Maximum gap near the Fermi level, change in volume per atom and distance to the site's neighbours for a set of point defects in crystals that contain gallium

Table entries give the maximum gap near the Fermi level, change in volume per atom and distance to the site's neighbours for 14 point defects in crystals that contain gallium. These values come from r2SCAN calculations carried out in the unnamed plane-wave code.

| crystal | crystal structure | defect | max. gap near the Fermi level (eV) | change in volume (%) | mean distance to neighbours (Å) |
|---|---|---|---|---|---|
| GaCuSiSe4 | I-4 | Cd-doped, cell of 35 atoms | 1.86 | 1.644 | 2.623 |
| MnGa2Se4 | I-4 | Ag-doped, cell of 35 atoms | 1.68 | 0.117 | 2.614 |
| Ga2Se3 | I4_1md | Cl-doped, cell of 40 atoms | 2.17 | 0.187 | 2.560 |
| AlGa2P3 | P3m1 | Cd-doped, cell of 36 atoms | 1.55 | 1.135 | 2.511 |
| AlGa5As6 | R3 | Si-doped, cell of 24 atoms | 1.06 | -0.154 | 2.406 |
| Ga5As4P | Imm2 | Si-doped, cell of 30 atoms | 1.12 | -0.252 | 2.382 |
| GaSb | zinc blende | B-doped, cell of 32 atoms | 0.45 | -2.727 | 2.356 |
| Ga2S3 | Cc | Cl-doped, cell of 30 atoms | 1.65 | 1.672 | 2.340 |
| AlGaCu2S4 | I-42m | 10% Zn | 1.15 | 1.611 | 2.330 |
| GaB5As6 | Cm | Ge-doped, cell of 36 atoms | 0.50 | -0.259 | 2.088 |
| InGaZnO4 | R3m | Mn-doped, cell of 49 atoms | 1.07 | -1.108 | 2.073 |
| GaAlN2 | Cm | Ge-doped, cell of 36 atoms | 3.25 | 1.093 | 1.905 |
| AlGaIn2N4 | Cm | 16.7% Si | 1.10 | -0.463 | 1.788 |
| GaCuO2 | Pna2_1 | 25% Al | 0.41 | -1.648 | 1.772 |

The maximum gap near the Fermi level ranges from 0.41 eV for GaCuO2 with 25% Al to 3.25 eV for Ge-doped GaAlN2. Crystals with a larger change in volume per atom tend to have a larger maximum gap near the Fermi level as well. Cl-doped Ga2S3 and Ge-doped GaAlN2 run against this tendency. Cl-doped Ga2S3 has the larger change in volume per atom (1.672 % against 1.093 %), yet its maximum gap near the Fermi level is smaller (1.65 eV against 3.25 eV). The mean maximum gap near the Fermi level is 1.90 eV for the 3 crystals that contain selenium. It is 1.21 eV for all other crystals in the table.